Crystals that contain oxygen: shear modulus, Debye temperature and formation energy

This table covers 9 crystals that contain oxygen. For each of them it gives the shear modulus, Debye temperature and formation energy. The values come from MACE-MPA-0 calculations run in MACE.

```
crystal       structure  shear modulus (GPa)  elastic Debye temperature (K)  formation energy (eV/atom)
Ba2TlRuO6         Fm-3m                47.21                            340                     -1.7795
ZnCdGe2O6            R3                42.83                            390                     -1.6342
Zn3TeO2          Cmc2_1                27.16                            280                     -1.0603
TiGe3As4O2           P1                14.83                            216                     -0.6005
Mg2SiO4          spinel               109.11                            871                     -2.8916
MgZnO2           P4/mmm                87.17                            639                     -2.1429
Ba2LaInCu2O7       Pmm2                44.39                            352                     -2.0945
Sr3Pt2O7           C2/m                49.08                            353                     -1.7774
YTaO4              P2_1                76.67                            460                     -3.3462
```

- No crystal in the table exceeds the formation energy of TiGe3As4O2, which is -0.6005 eV/atom. None falls below that of YTaO4, which is -3.3462 eV/atom.
- In most pairs of crystals, the one with the higher shear modulus has the lower formation energy.
- Sr3Pt2O7 and Ba2LaInCu2O7 go against this tendency. Sr3Pt2O7 has the higher shear modulus, 49.08 GPa against 44.39 GPa. Yet its formation energy is higher, -1.7774 eV/atom against -2.0945 eV/atom.